Calculated density of states near the Fermi level, mean nearest-neighbour distance, work function and surface energy of films that contain silicon

The table summarizes PBEsol results from GPAW for the density of states near the Fermi level, mean nearest-neighbour distance, work function and surface energy of 9 films that contain silicon.

| crystal | crystal structure | film | DOS within 0.2 eV of the Fermi level (states/eV per atom) | mean nearest-neighbour distance (Å) | work function (eV) | surface energy (J/m²) |
|---|---|---|---|---|---|---|
| CsSi(001) | Cmcm | 11.7 Å | 0.34 | 2.897 | 1.683 | 0.32 |
| TiTaSi2(010) | P-6m2 | 5.8 Å | 0.78 | 2.522 | 3.529 | 2.09 |
| NaAlSi(100) | P4/nmm | 10.3 Å | 0.18 | 2.708 | 3.619 | 0.71 |
| TiPtSi2(010) | Pmn2_1 | 16.4 Å | 0.51 | 2.499 | 4.148 | 1.82 |
| HfTiSi3Ge(100) | C2 | 6.5 Å | 0.59 | 2.560 | 4.192 | 1.90 |
| HfNiSiGe(100) | Pmn2_1 | 7.8 Å | 0.45 | 2.435 | 4.241 | 1.43 |
| WSiGe(100) | C2/m | 8.3 Å | 0.53 | 2.577 | 4.524 | 2.17 |
| Ti2NiIrSi2(100) | Pmn2_1 | 5.6 Å | 1.05 | 2.376 | 4.583 | 2.75 |
| NiSi(001) | P2_13 | 6.7 Å | 0.38 | 2.303 | 4.680 | 1.10 |

There is a general trend for the mean nearest-neighbour distance to be smaller where the work function is larger. WSiGe(100) does not fit this tendency: its work function is larger than that of TiPtSi2(010) (4.524 eV against 4.148 eV), yet its mean nearest-neighbour distance is larger (2.577 Å against 2.499 Å). The largest mean nearest-neighbour distance in the table belongs to CsSi(001) (2.897 Å), and the smallest to NiSi(001) (2.303 Å).